The following table gives bulk modulus, density and elastic constant C13 for 14 crystals of space group P-6m2, as calculated by MACE 0.3.16 at the MACE-MPA-0 level. Mean atomic masses are obtained from the formulas and are independent of the calculations.

```
crystal	bulk modulus (GPa)	mean atomic mass (u)	density (g/cm³)	C13 (GPa)
TaNb2CN2	327	68	10.16	204
ZrHf5N6	263	89	12.56	145
Co6RuW	242	80	11.46	138
TaCo4Mo	219	85	11.36	155
GaInPt4	188	161	16.41	125
GaNi3Bi	112	91	9.57	59
InCu6Sn	106	77	8.85	83
Zn3Pt	92	98	10.87	73
Ge3Sn	60	84	5.34	35
LaYBe3As4	60	62	4.38	28
La2Be3As4	58	67	4.56	28
Y4P2Se3	55	73	4.41	28
Li3Ga2Ag3	52	60	6.12	29
RbCa4AsO3	32	41	2.73	11
```

Elastic constant C13 ranges from 11 GPa for RbCa4AsO3 to 204 GPa for TaNb2CN2. A higher bulk modulus mostly goes with a higher elastic constant C13. LaYBe3As4 and Li3Ga2Ag3 do not follow this tendency. The bulk modulus of LaYBe3As4 is higher (60 GPa vs. 52 GPa), yet its elastic constant C13 is lower than that of Li3Ga2Ag3 (28 GPa vs. 29 GPa). For the 3 entries that contain arsenic, the mean elastic constant C13 is 22 GPa. It is 98 GPa for all other entries.